Density and volume per atom of crystals of three elements

This table holds calculated values of the density and volume per atom for 12 crystals of three elements. The calculations were done in VASP 6.6.1 at the MS-PBEl level. Unlike the other columns, the mean atomic mass needs no calculation of the crystal. The formula fixes it.

| crystal | structure | mean atomic mass (u) | density (g/cm³) | volume per atom (Å³) |
|---|---|---|---|---|
| Si2N2O | Cmc2_1 | 20.04 | 2.8 | 12.1 |
| GaB2P3 | Imm2 | 30.71 | 3.6 | 14.2 |
| GaCuS2 | I-42d | 49.35 | 4.3 | 18.9 |
| ZnCd3S4 | P-43m | 66.36 | 4.5 | 24.5 |
| MgZn4O5 | I-4m2 | 36.58 | 5.0 | 12.2 |
| ZnCd3Se4 | P-43m | 89.81 | 5.4 | 27.9 |
| YAgO2 | P6_3/mmc | 57.19 | 5.7 | 16.8 |
| LaAgO3 | cubic perovskite | 58.96 | 7.2 | 13.6 |
| In4NiPd | P4/mmm | 104.07 | 8.4 | 20.7 |
| TaNb3B4 | Pm-3m | 62.86 | 8.6 | 12.1 |
| Ga4CuIr | I422 | 89.11 | 9.7 | 15.3 |
| BaIr2B2 | I4/mmm | 108.68 | 10.2 | 17.7 |

BaIr2B2 has the highest density of the table, 10.2 g/cm³. At the other end is Si2N2O, with 2.8 g/cm³. There is a general tendency for the density to be higher in crystals whose mean atomic mass is higher. Compare ZnCd3S4 with YAgO2. Although the mean atomic mass of ZnCd3S4 (66.36 u) is higher than that of YAgO2 (57.19 u), the density of ZnCd3S4 (4.5 g/cm³) is lower than that of YAgO2 (5.7 g/cm³). Why is ZnCd3S4 less dense than YAgO2 when its atoms are heavier? Density is the mean atomic mass over the volume per atom, and the volume per atom of ZnCd3S4 is 24.5 Å³, against 16.8 Å³ for YAgO2. The larger volume fully accounts for the lower density. ZnCd3Se4 and TaNb3B4 form a further exception. The mean atomic mass of ZnCd3Se4 is higher (89.81 u against 62.86 u for TaNb3B4), while the density of ZnCd3Se4 is lower, with 5.4 g/cm³ against 8.6 g/cm³. At first sight it may seem odd that ZnCd3Se4 is less dense than TaNb3B4 although its atoms are heavier. The explanation is that they take up more room, with a volume per atom of 27.9 Å³ against 12.1 Å³. Since density is mean atomic mass divided by volume per atom, this is the whole reason. The mean atomic mass of ZnCd3Se4 (89.81 u) is close to that of Ga4CuIr (89.11 u). Their density, however, is quite different, 5.4 g/cm³ for ZnCd3Se4 and 9.7 g/cm³ for Ga4CuIr.